A survey of maximum zone-centre phonon frequency without LO shift and formation energy in crystals that contain lead

Calculations with MACE-MPA-0 in MACE supplied the maximum zone-centre phonon frequency without LO shift and formation energy for the 13 crystals that contain lead listed here.

| crystal | structure | max. phonon at Γ, no LO shift (cm⁻¹) | formation energy (eV/atom) |
|---|---|---|---|
| CaZr2PbO6 | P4/mmm | 774.44 | -2.883 |
| Ta2Pb4O9 | P-3m1 | 792.83 | -2.042 |
| Nb2SnPb3O9 | P4/mmm | 601.12 | -1.885 |
| ZrRuPb2O6 | I4mm | 741.91 | -1.846 |
| RbLaPb2O6 | P4/mmm | 547.82 | -1.724 |
| ZnPbBi2O6 | R3 | 542.50 | -1.277 |
| RuPbO3 | cubic perovskite | 494.42 | -1.045 |
| SnPbSeS | P4/mmm | 101.23 | -0.482 |
| GePb3TeSe3 | Cm | 159.03 | -0.432 |
| La2InSi2Pb | Imm2 | 293.45 | -0.393 |
| NaPb3 | Cu3Au type | 133.19 | -0.117 |
| Pb3PN | Pm-3m | 79.33 | 0.590 |
| TiSnPbC | P3m1 | 554.46 | 0.721 |

Where the formation energy is higher, the maximum zone-centre phonon frequency without LO shift is generally lower. The tendency does not hold everywhere. For TiSnPbC, the formation energy is 0.721 eV/atom, above the -0.482 eV/atom of SnPbSeS, but the maximum zone-centre phonon frequency without LO shift of TiSnPbC, 554.46 cm⁻¹, is higher than that of SnPbSeS, 101.23 cm⁻¹.

Those 7 crystals that contain oxygen average -1.815 eV/atom in formation energy, while the remaining ones average -0.019 eV/atom. The spread in formation energy is bounded by CaZr2PbO6, at -2.883 eV/atom, and TiSnPbC, at 0.721 eV/atom.